**Calculated formation energy, maximum zone-centre phonon frequency without LO shift and mean nearest-neighbour distance of crystals of space group P6/mmm**

For this screening we calculated the formation energy, maximum zone-centre phonon frequency without LO shift and mean nearest-neighbour distance of 12 crystals of space group P6/mmm using PBE as implemented in CP2K 2026.2, and the results are collected in the table.

```
crystal      formation energy (eV/atom)  max. phonon at Γ, no LO shift (cm⁻¹)  mean nearest-neighbour distance (Å)
TiB2                             −1.071                                   881                                 1.96
VB2                              −0.748                                   915                                 1.92
LaGa2                            −0.714                                   279                                 2.79
LuSi2                            −0.405                                   404                                 2.58
Li2Pd                            −0.372                                   475                                 2.54
LaFe3Si2                         −0.332                                   399                                 2.52
HfP2                             −0.222                                   271                                 2.55
Li2Ag                            −0.162                                   398                                 2.67
Li2Zn                            −0.130                                   382                                 2.61
Cs2Cd3P2Se                        0.022                                   409                                 3.04
Cs2Cd3As2Se                       0.031                                   277                                 3.15
In2Bi                             0.067                                    80                                 3.27
```

There is a general tendency for a higher maximum zone-centre phonon frequency without LO shift to come with a smaller mean nearest-neighbour distance, with some exceptions. Not every crystal fits, though. Cs2Cd3P2Se has a maximum zone-centre phonon frequency without LO shift of 409 cm⁻¹ against 271 cm⁻¹ for HfP2, but its mean nearest-neighbour distance, at 3.04 Å, is larger than the 2.55 Å of HfP2. Among these crystals, VB2 has the highest maximum zone-centre phonon frequency without LO shift, at 915 cm⁻¹, while In2Bi has the lowest maximum zone-centre phonon frequency without LO shift, at 80 cm⁻¹.